Using PBEsol in VASP 6.6.1, I worked out the distance to the site's neighbours and change in volume per atom for 14 point defects in crystals that contain phosphorus, and these calculated values make up the table below.

```json
[
  {"crystal": "Li3PO4", "crystal structure": "Pmn2_1", "defect": "S-doped, cell of 32 atoms", "mean distance to neighbours (Å)": 1.9980, "change in volume (%)": 5.42},
  {"crystal": "GaP", "crystal structure": "zinc blende", "defect": "25% Ge", "mean distance to neighbours (Å)": 2.4149, "change in volume (%)": 3.57},
  {"crystal": "CdP2", "crystal structure": "Pna2_1", "defect": "Sb-doped, cell of 24 atoms", "mean distance to neighbours (Å)": 2.4847, "change in volume (%)": 3.09},
  {"crystal": "In2AsP", "crystal structure": "Cm", "defect": "25% Se, −1.5% biaxial strain in the (10-10) plane", "mean distance to neighbours (Å)": 2.7125, "change in volume (%)": 2.73},
  {"crystal": "Ga3AsPN", "crystal structure": "P3m1", "defect": "Se-doped, cell of 24 atoms", "mean distance to neighbours (Å)": 2.4768, "change in volume (%)": 1.14},
  {"crystal": "Al5As4P", "crystal structure": "R3m", "defect": "Cd-doped, cell of 30 atoms", "mean distance to neighbours (Å)": 2.5889, "change in volume (%)": 1.11},
  {"crystal": "Al3Ga3As4P2", "crystal structure": "P3m1", "defect": "16.7% Mg", "mean distance to neighbours (Å)": 2.5901, "change in volume (%)": 1.04},
  {"crystal": "Ga3AsP2", "crystal structure": "P3m1", "defect": "Si-doped, cell of 24 atoms", "mean distance to neighbours (Å)": 2.3749, "change in volume (%)": 0.65},
  {"crystal": "Al2InAsP2", "crystal structure": "P3m1", "defect": "Sn-doped, cell of 24 atoms", "mean distance to neighbours (Å)": 2.5554, "change in volume (%)": 0.25},
  {"crystal": "Mg2PCl", "crystal structure": "P-6m2", "defect": "S-doped, cell of 32 atoms", "mean distance to neighbours (Å)": 2.4746, "change in volume (%)": -0.01},
  {"crystal": "AlIn2AsP2", "crystal structure": "I-4m2", "defect": "S-doped, cell of 30 atoms", "mean distance to neighbours (Å)": 2.6064, "change in volume (%)": -0.33},
  {"crystal": "Al2SbP", "crystal structure": "P-4m2", "defect": "Ge-doped, cell of 32 atoms", "mean distance to neighbours (Å)": 2.4400, "change in volume (%)": -1.47},
  {"crystal": "NiWP", "crystal structure": "P-62m", "defect": "C-doped, cell of 27 atoms", "mean distance to neighbours (Å)": 2.0292, "change in volume (%)": -1.82},
  {"crystal": "BaCu2AsP", "crystal structure": "I4mm", "defect": "Si-doped, cell of 25 atoms", "mean distance to neighbours (Å)": 2.3896, "change in volume (%)": -1.83}
]
```

S-doped Li3PO4 comes out with the largest change in volume per atom in the table, 5.42 %, whilst Si-doped BaCu2AsP has the smallest change in volume per atom, -1.83 %. For these crystals, the distance to the site's neighbours and the change in volume per atom seem to vary independently of each other. GaP with 25% Ge (distance to the site's neighbours 2.4149 Å) and Ge-doped Al2SbP (distance to the site's neighbours 2.4400 Å) are nearly identical in distance to the site's neighbours but not in change in volume per atom, which is 3.57 % and -1.47 % respectively.